# Results for crystals of 5 elements: bulk modulus, mean nearest-neighbour distance and Young's modulus

We calculated the bulk modulus, mean nearest-neighbour distance and Young's modulus of 11 crystals of 5 elements with PBE in the unnamed plane-wave code and give the results in the table.

| crystal | structure | bulk modulus (GPa) | mean nearest-neighbour distance (Å) | Young's modulus (GPa) |
|---|---|---|---|---|
| MgZnSiGeO6 | R3 | 172 | 1.86 | 219 |
| Ni2Ru2Si2GeSn | Pm | 156 | 2.41 | 196 |
| ZrHfSiGeO8 | Pmmm | 203 | 1.94 | 258 |
| YScAlBiO6 | R3 | 146 | 2.05 | 164 |
| CsInWMoO8 | P3m1 | 22 | 1.94 | 34 |
| ScAlGaBiO6 | R3 | 144 | 2.00 | 182 |
| CsKBa4As2Br4 | Imm2 | 20 | 3.36 | 25 |
| TiSi2GeN4O2 | P1 | 99 | 1.71 | 147 |
| Ba2Cd2BiAsF2 | P2_1/m | 38 | 2.76 | 49 |
| MgZn3Cd2Se3S3 | P31m | 53 | 2.47 | 55 |
| Y2AlGa2InN6 | P1 | 142 | 2.01 | 146 |

On the whole, the Young's modulus rises with the bulk modulus: where the bulk modulus is higher, the Young's modulus tends to be higher too. Compare YScAlBiO6 and ScAlGaBiO6: the bulk modulus is 146 GPa for YScAlBiO6 and 144 GPa for ScAlGaBiO6, while the Young's modulus is 164 GPa and 182 GPa. So here the higher bulk modulus goes with the lower Young's modulus. The mean bulk modulus is 158 GPa for the 4 crystals that contain germanium and 81 GPa for those that do not.